## Results for films with (11-20) faces: band gap and surface energy

We calculated the band gap and surface energy of 11 films with (11-20) faces with PBE, using ABINIT, and the results are given below.

```
crystal             crystal structure    film  band gap (eV)  surface energy (J/m²)
ScTaPd2Sn2(11-20)                 R3m   6.7 Å          0.000                  1.588
Bi(11-20)                        R-3m   9.2 Å          0.000                  0.308
MoN(11-20)                    WC type   8.6 Å          0.000                  1.850
In(11-20)                        R-3m   9.0 Å          0.000                  0.355
TaNbP2(11-20)                   P-6m2   8.3 Å          0.000                  2.418
AlGaInP3(11-20)                  P3m1   6.0 Å          0.664                  0.733
AlB2AsP2(11-20)                  P3m1   7.0 Å          0.768                  0.853
Al2Ga3As3P2(11-20)                R3m   4.0 Å          1.837                  0.527
Mg2AsI(11-20)                     R3m   4.5 Å          1.900                  0.256
Li4SeS(11-20)                    R-3m  10.4 Å          3.129                  0.447
Al2O3(11-20)                      R-3   9.7 Å          3.701                  1.669
```

Of all entries, the surface energy was highest for TaNbP2(11-20) (2.418 J/m²) and lowest for Mg2AsI(11-20) (0.256 J/m²). No clear relation between band gap and surface energy showed up in this table.